All maximum shift of a host atom, defect formation energy and outward shift of the neighbours values for the 11 zirconium vacancies below were calculated in the unnamed code at the r2SCAN level.

\begin{tabular}{lrrrrr}
\hline
crystal & crystal structure & defect & max. shift of a host atom (Å) & defect formation energy (eV) & mean outward shift of neighbours (Å) \\
\hline
Zr3Ag & Cu3Au type & Zr vacancy (site 2 of 2), cell of 31 atoms & 0.1 & 1.730 & -0.1 \\
ZrNbN2 & P-6m2 & Zr vacancy, cell of 35 atoms & 0.1 & 1.783 & 0.1 \\
Zr3HfNb2N6 & P-6m2 & Zr vacancy (site 1 of 2), cell of 47 atoms & 0.1 & 2.754 & 0.1 \\
ZrN & I4/mmm & Zr vacancy, +1.6\% biaxial strain in the (001) plane, cell of 31 atoms & 0.1 & 2.981 & 0.1 \\
ZrTi2N3 & I4/mmm & Zr vacancy, cell of 29 atoms & 0.1 & 3.066 & 0.1 \\
ZrRe2 & P6\_3/mmc & Zr vacancy, cell of 35 atoms & 0.2 & 3.258 & 0.0 \\
ZrNi3 & P6\_3/mmc & Zr vacancy, cell of 23 atoms & 0.1 & 3.479 & -0.1 \\
Zr2PtIr3Si4 & P-4m2 & Zr vacancy, cell of 29 atoms & 0.1 & 3.644 & 0.0 \\
ZrGeTe4 & Cmc2\_1 & Zr vacancy, cell of 35 atoms & 0.3 & 5.358 & 0.0 \\
ZrTa5C6 & P-3m1 & Zr vacancy, cell of 47 atoms & 0.1 & 5.789 & 0.1 \\
Zr5C3N2 & R-3m & Zr vacancy (site 2 of 3), cell of 39 atoms & 0.1 & 5.964 & 0.1 \\
\hline
\end{tabular}

The defect formation energy is highest for the Zr vacancy in Zr5C3N2, at 5.964 eV, and lowest for the Zr vacancy in Zr3Ag, at 1.730 eV. Across these entries, the defect formation energy does not follow the maximum shift of a host atom in any recognizable way. Each defect is taken as neutral, and its energy is referred to the pure elements as the source and sink of atoms.